# Calculated elastic constant C33, lattice parameter c and elastic constant C12 across crystals of space group I-42d that contain arsenic

We computed elastic constant C33, lattice parameter c and elastic constant C12 with WC in SIESTA 5.4.2 for 6 crystals of space group I-42d that contain arsenic, and the table gives the results.

| crystal | C33 (GPa) | c (Å) | C12 (GPa) |
|---|---|---|---|
| MgSnAs2 | 67 | 12.0084 | 41 |
| MgSiAs2 | 67 | 10.6835 | 45 |
| ZnGeAs2 | 109 | 11.2818 | 57 |
| ZnSiAs2 | 119 | 10.9698 | 64 |
| AlInAs2 | 94 | 11.7721 | 50 |
| MgGeAs2 | 65 | 11.1760 | 41 |

If you compare crystals two at a time, the one with the higher elastic constant C12 mostly also has the higher elastic constant C33. The 3 crystals that contain magnesium have a mean elastic constant C12 of 42 GPa, and the others one of 57 GPa.